Crystals of space group P2/c that contain oxygen compared by density, lattice parameter c, lattice parameter b and minimum direct gap

The table covers 8 crystals of space group P2/c that contain oxygen. For each one it lists the density, lattice parameter c, lattice parameter b and minimum direct gap, as calculated in GPAW with PBE.

```
crystal  density (g/cm³)   c (Å)  b (Å)  minimum direct gap (eV)
HfTiO4               6.2  5.8085   5.53                     3.14
ZnWO4                7.6  4.9623   5.81                     2.85
YNbO4                5.5  5.3266   5.47                     3.76
ZrTiO4               4.3  5.8211   5.53                     2.83
YTaO4                7.4  5.3264   5.54                     4.39
LuTaO4               9.1  5.2693   5.78                     4.35
ScTaO4               6.7  5.1533   5.75                     4.03
LaNbO4               5.9  5.5205   5.76                     3.62
```

As a rule, the crystals with a higher density also have a larger lattice parameter b, though the rule is not strict. The tendency does not hold everywhere. Take YTaO4 and LaNbO4: YTaO4 has the higher density, 7.4 g/cm³ against 5.9 g/cm³, but its lattice parameter b of 5.54 Å is smaller than the 5.76 Å of LaNbO4. If we sort the table by lattice parameter b, ZnWO4 comes out on top with 5.81 Å and YNbO4 at the bottom with 5.47 Å.